Change in volume per atom and maximum gap near the Fermi level across point defects in crystals that contain silicon

For 12 point defects in crystals that contain silicon, the change in volume per atom and maximum gap near the Fermi level given below were calculated at the LDA level using CP2K 2026.2.

```
crystal,crystal structure,defect,change in volume (%),max. gap near the Fermi level (eV)
Si5Ge3,P3m1,"B-doped, cell of 32 atoms",-2.68,0.248
SiPCl,Cc,"Se-doped, cell of 30 atoms",-3.55,0.269
SiCO4,C222_1,"Al-doped, cell of 24 atoms",10.91,6.939
ZnSiP2,I-42d,10% Sn,1.69,1.185
SiPbC2,P3m1,"Ge-doped, cell of 48 atoms",0.47,0.362
Si7Ge3,Cm,"P-doped, cell of 30 atoms",-0.84,0.535
Si,Cmcm,"Sb-doped, cell of 36 atoms",1.40,0.295
ZnSiAsP,Cc,"Ga-doped, cell of 32 atoms",0.59,1.070
SiC,zinc blende,"In-doped, cell of 32 atoms",3.08,1.390
SiGe,Pmna,"25% P, −3% biaxial strain in the (001) plane",-2.03,0.389
Si3Ge4Sn,Pmm2,"Al-doped, cell of 32 atoms",0.64,0.350
Si13Ge,Cm,"B-doped, cell of 28 atoms",-3.29,0.350
```

- The table shows a tendency for maximum gap near the Fermi level and change in volume per atom to increase together: where the maximum gap near the Fermi level is larger, the change in volume per atom is mostly larger.
- The tendency does not hold for P-doped Si7Ge3 and Sb-doped Si. Although P-doped Si7Ge3 has a larger maximum gap near the Fermi level (0.535 eV, against 0.295 eV for Sb-doped Si), its change in volume per atom of -0.84 % is smaller than the 1.40 % of Sb-doped Si.
- Of the crystals listed, 3 contain carbon. Their mean change in volume per atom is 4.82 %, while that of the others is -0.90 %.
- Of all entries, the change in volume per atom is largest for Al-doped SiCO4, at 10.91 %, and smallest for Se-doped SiPCl, at -3.55 %.